The table lists 9 films that contain antimony with their electron affinity and minimum direct gap. All values come from HSE03 calculations run in VASP. The atoms were not relaxed in these runs. That step had been done before, with r2SCAN.

```
crystal	crystal structure	film	electron affinity (eV)	minimum direct gap (eV)
GaIn2Sb3(010)	Imm2	20.3 Å	4.029	0.649
Ga3Sb2As(100)	I-4m2	6.3 Å	4.492	0.782
In5Sb3P2(100)	Imm2	6.6 Å	4.361	0.933
ZnSnSb2(110)	I-42d	8.9 Å	4.329	0.999
GaIn2SbAs2(100)	Imm2	6.5 Å	4.374	1.206
InSb(11-20)	wurtzite	6.9 Å	4.107	1.517
Al2InSb3(010)	Imm2	13.3 Å	3.993	1.605
Ga5Sb2As2P(11-20)	R3m	8.2 Å	3.787	1.709
BSb(110)	zinc blende	3.7 Å	3.908	2.181
```

BSb(110) has the largest minimum direct gap here, 2.181 eV. GaIn2Sb3(010) has the smallest, 0.649 eV. The minimum direct gap and the electron affinity tend to go opposite ways. A larger minimum direct gap usually comes with a smaller electron affinity. There can be exceptions. Not every pair follows this. For GaIn2SbAs2(100), the minimum direct gap is 1.206 eV, above the 0.649 eV of GaIn2Sb3(010). But the electron affinity of GaIn2SbAs2(100) is 4.374 eV, which is larger than the 4.029 eV of GaIn2Sb3(010).